## Crystals of space group P4/mmm: basal-plane Drude plasma energy, volume per atom, Fermi velocity and product of resistivity and mean free path

Below are the basal-plane Drude plasma energy, volume per atom, Fermi velocity and product of resistivity and mean free path of 15 crystals of space group P4/mmm. None of these numbers are measured. They come from PBEsol calculations done in the unnamed code.

```
crystal  basal-plane Drude plasma energy (eV)  volume per atom (Å³)  mean Fermi velocity (×10⁵ m/s)  resistivity × mean free path (×10⁻¹⁶ Ω m²)
TiVSi2                                    3.4                  15.0                             2.8                                       12.24
CoNiGe2                                   5.7                  12.2                             3.8                                        8.40
AlGaRu2                                   7.4                  13.3                             4.5                                        5.92
NbAl2Ir                                   6.1                  15.0                             4.8                                       11.11
Ru2WMo                                    9.1                  14.4                             5.3                                        4.46
NbAlRh2                                   6.2                  14.2                             5.7                                        8.25
Al2PtRh                                   7.1                  13.7                             5.9                                        9.85
TiTaC2                                    6.3                  10.5                             6.9                                        9.29
TaNbMo2                                   8.1                  16.3                             7.0                                        6.62
AlCuPd2                                   4.1                  13.4                             7.2                                       18.28
ZrTaC2                                    6.3                  11.7                             7.5                                        9.81
TaW2Mo                                    7.0                  16.0                             7.9                                        9.87
TiTaCN                                    7.7                  10.2                             8.0                                        7.09
HfTaC2                                    6.4                  11.5                             8.0                                        9.77
SrAgO2                                    5.5                  14.5                             8.2                                       21.18
```

The product of resistivity and mean free path is largest for SrAgO2, with 21.18 ×10⁻¹⁶ Ω m², and smallest for Ru2WMo, with 4.46 ×10⁻¹⁶ Ω m². On the whole, the basal-plane Drude plasma energy goes down as the product of resistivity and mean free path goes up: where the product of resistivity and mean free path is larger, the basal-plane Drude plasma energy is usually lower. Al2PtRh and NbAlRh2 are a case where the trend breaks. Although Al2PtRh has the larger product of resistivity and mean free path, at 9.85 ×10⁻¹⁶ Ω m² versus 8.25 ×10⁻¹⁶ Ω m², its basal-plane Drude plasma energy is higher, at 7.1 eV versus 6.2 eV. Replacing one element by the next one down its group gives TiTaC2 9.29 ×10⁻¹⁶ Ω m², ZrTaC2 9.81 ×10⁻¹⁶ Ω m², HfTaC2 9.77 ×10⁻¹⁶ Ω m², and the product of resistivity and mean free path shows no steady trend.